**Calculated density and volume per atom for crystals of space group P-6m2 that contain silicon**

We ran PBE calculations in CP2K on 10 crystals of space group P-6m2 that contain silicon, and the table shows the resulting density and volume per atom. Unlike the other columns, the mean atomic mass comes straight from the formula rather than from the calculations.

\begin{tabular}{lrrr}
\hline
crystal & density (g/cm³) & volume per atom (Å³) & mean atomic mass (u) \\
\hline
CdSiN2 & 5.258 & 13.31 & 42.1 \\
Pd4SiGe & 9.695 & 15.03 & 87.7 \\
Zr2SiO3 & 5.207 & 13.74 & 43.1 \\
Ti2TaSiC2 & 7.383 & 12.33 & 54.8 \\
HfSiN2 & 9.629 & 10.11 & 58.6 \\
HfSiO4 & 3.247 & 23.06 & 45.1 \\
TaVSi2 & 6.035 & 19.82 & 72.0 \\
Ti2NbSiC2 & 5.365 & 12.42 & 40.1 \\
SiGe3 & 4.443 & 22.98 & 61.5 \\
SiSn & 4.324 & 28.19 & 73.4 \\
\hline
\end{tabular}

- The volume per atom ranges from 10.11 Å³ for HfSiN2 up to 28.19 Å³ for SiSn.
- On the whole, the volume per atom runs against the density: where the density is higher, the volume per atom tends to be smaller.
- The tendency does not hold for Pd4SiGe and Ti2NbSiC2. Although the density of Pd4SiGe is higher (9.695 g/cm³ against 5.365 g/cm³), its volume per atom is larger than that of Ti2NbSiC2 (15.03 Å³ against 12.42 Å³).
- Because density is the mean atomic mass over the volume per atom, the heavier atoms of Pd4SiGe (87.7 u on average, against 40.1 u for Ti2NbSiC2) account for its higher density, even though each of its atoms has more room than in Ti2NbSiC2.